For 13 films with (11-20) faces that contain nitrogen we give the band gap, electron affinity and ionisation energy. All values were computed with PBEsol using Quantum ESPRESSO.

```
crystal,crystal structure,film,band gap (eV),electron affinity (eV),ionisation energy (eV)
BN(11-20),wurtzite,12.7 Å,3.947,2.78,6.72
AlN(11-20),wurtzite,6.2 Å,2.817,3.09,5.91
Al3B5Sb2N10(11-20),–,"7 Å, Sb at the surface",1.962,2.96,4.93
ScAl3N4(11-20),P3m1,4.8 Å,1.942,2.88,4.82
AlBN2(11-20),P3m1,4.3 Å,1.827,3.17,5.00
ScGaN2(11-20),R3m,6.6 Å,1.690,2.62,4.31
MgZnNF(11-20),P-6m2,7.0 Å,1.433,3.16,4.59
ZnSiN2(11-20),P3m1,9.1 Å,1.109,4.08,5.18
AlGaInN3(11-20),P3m1,9.8 Å,1.030,4.36,5.39
B2PN(11-20),P3m1,5.8 Å,0.824,4.48,5.30
AlGaIn2N4(11-20),R3m,5.0 Å,0.537,4.52,5.06
AlGaAsN(11-20),R3m,7.1 Å,0.421,4.56,4.98
AlGaPN(11-20),–,"8 Å, N at the surface",0.169,4.80,4.97
```

The highest ionisation energy belongs to BN(11-20) (6.72 eV) and the lowest to ScGaN2(11-20) (4.31 eV). No clear link between the electron affinity and the ionisation energy can be seen here.